This memo covers 10 crystals of space group Pm that contain tellurium. Their lattice parameter b and density come from rev-vdW-DF2 calculations run in VASP 6.6.1 and are given in the table that follows.

```
crystal      b (Å)  density (g/cm³)
In2BiSbTe6  4.3411            6.770
SnPbTeSe    4.4373            7.053
V2W2Te7Se   3.4634            8.254
Nb2W2Te7Se  3.5146            8.314
W2Mo2Te7S   3.4894            8.358
TaMoTe4     3.6254            8.453
W3MoTe6Se2  3.4475            8.865
Ta2W2Te7Se  3.5793            9.229
W4Te3Se5    3.3906            9.281
Re4Te5SeS2  3.2410            9.389
```

The largest lattice parameter b in the table belongs to SnPbTeSe, and the smallest lattice parameter b belongs to Re4Te5SeS2. The table shows an inverse tendency between density and lattice parameter b. A higher density mostly comes with a smaller lattice parameter b. When TaMoTe4 and V2W2Te7Se are compared, the tendency is reversed: TaMoTe4 has the higher density, 8.453 g/cm³ against 8.254 g/cm³, yet its lattice parameter b is larger, 3.6254 Å against 3.4634 Å. Ta2W2Te7Se and W2Mo2Te7S form a further exception. Ta2W2Te7Se has 9.229 g/cm³ for its density and W2Mo2Te7S has 8.358 g/cm³, so the density of Ta2W2Te7Se is higher. Even so, Ta2W2Te7Se has a lattice parameter b of 3.5793 Å, which is larger than the 3.4894 Å of W2Mo2Te7S.